Calculated maximum atomic spin moment and density of states near the Fermi level of films with (001) faces

This step of the workflow collects the maximum atomic spin moment and density of states near the Fermi level of 6 films with (001) faces, each calculated with revPBE using GPAW 26.7.0. Before these calculations, the structures had been relaxed with a different method, PBEsol.

| crystal | crystal structure | film | max. spin moment of an atom (μB) | DOS within 0.2 eV of the Fermi level (states/eV per atom) |
|---|---|---|---|---|
| Cd3Fe2O5(001) | – | 12 Å, Fe at the surface | 3.544 | 0.84 |
| Fe2As(001) | P4/nmm | 17.3 Å | 2.471 | 0.91 |
| FeB(001) | Pnma | 5.9 Å | 1.946 | 0.58 |
| Fe3CoB4(001) | – | 8 Å, Co at the surface | 1.798 | 0.68 |
| VO2(001) | P4_2/mnm | 7.0 Å | 0.928 | 0.44 |
| LiCu2F5(001) | Cmcm | 4.9 Å | 0.003 | 0.61 |

At 3.544 μB, the maximum atomic spin moment of Cd3Fe2O5(001) is the largest in this set, while LiCu2F5(001) has the smallest maximum atomic spin moment, 0.003 μB. Across most of the table, the crystals with a higher density of states near the Fermi level are also the ones with a larger maximum atomic spin moment. Cd3Fe2O5(001) and Fe2As(001) are one counterexample. The density of states near the Fermi level of Fe2As(001) (0.91 states/eV per atom) is higher than that of Cd3Fe2O5(001) (0.84 states/eV per atom), but the maximum atomic spin moment of Fe2As(001) (2.471 μB) is smaller than that of Cd3Fe2O5(001) (3.544 μB).